Calculated with MACE-MPA-0+D3(BJ) in MACE 0.3.16: density and volume per atom for 14 crystals of three elements.

| crystal | density (g/cm³) | volume per atom (Å³) |
|---|---|---|
| Si2N2O (Cmc2_1) | 2.80 | 11.90 |
| Al2GaP3 (P3m1) | 2.97 | 20.19 |
| SnSiO4 (P6_3) | 3.06 | 19.04 |
| AlB5N6 (P31m) | 3.54 | 6.44 |
| Cs2SeBr6 (Fm-3m) | 4.34 | 35.01 |
| Ga2Se3S2 (Cm) | 4.44 | 23.53 |
| CsBaI3 (Pnma) | 4.47 | 48.32 |
| RbAgO (I4/mmm) | 4.72 | 24.55 |
| ZrTiO4 (P2_1/c) | 4.79 | 11.73 |
| Al2In3As5 (I-4m2) | 4.92 | 26.10 |
| BaSeO3 (P2_1/m) | 4.92 | 17.84 |
| LaYO3 (C2/m) | 6.13 | 14.95 |
| TaAlO4 (P-4m2) | 7.55 | 9.97 |
| ZnHgO2 (P3m1) | 8.41 | 14.70 |

- Of all entries, ZnHgO2 has the highest density, 8.41 g/cm³, and Si2N2O the lowest density, 2.80 g/cm³.
- In this set, volume per atom does not follow density in any clear way.
- Density follows from two numbers: mean atomic mass and volume per atom. Their ratio, in u per Å³, times 1.6605 is the density in g/cm³.
- Ga2Se3S2 and CsBaI3 differ little in density, 4.44 g/cm³ against 4.47 g/cm³, yet clearly in volume per atom, 23.53 Å³ against 48.32 Å³.